**The transverse speed of sound, formation energy and volume per atom of crystals of space group Pmmm**

Table of transverse speed of sound, formation energy and volume per atom, calculated with PBE in SIESTA 5.4.2, covering 7 crystals of space group Pmmm. The mean atomic mass comes straight from the formula. It is not an output of the calculations.

| crystal | mean atomic mass (u) | transverse speed of sound (km/s) | formation energy (eV/atom) | volume per atom (Å³) |
|---|---|---|---|---|
| NiPtW2 | 155 | 2.344 | -0.06 | 14.576 |
| InAu2Pd | 154 | 1.468 | -0.28 | 18.023 |
| InNiAu2 | 142 | 1.597 | 0.00 | 16.872 |
| TaCoRhRu | 111 | 3.185 | -0.32 | 13.963 |
| TiTaAl2 | 71 | 3.119 | -0.33 | 16.531 |
| Ti2ZnSn | 70 | 2.943 | -0.24 | 17.602 |
| TiNbW2O8 | 53 | 3.721 | -2.32 | 11.394 |

The transverse speed of sound and the volume per atom tend to move in opposite directions in this table. A crystal with a higher transverse speed of sound will most often have a smaller volume per atom. A few may break the pattern. Not every pair follows the trend. For TiTaAl2 the transverse speed of sound is 3.119 km/s and the volume per atom is 16.531 Å³. For NiPtW2 they are 2.344 km/s and 14.576 Å³. So TiTaAl2 has the higher transverse speed of sound, but its volume per atom is larger. In this table, 3 crystals contain titanium. Their mean transverse speed of sound is 3.261 km/s. The remaining crystals average 2.148 km/s.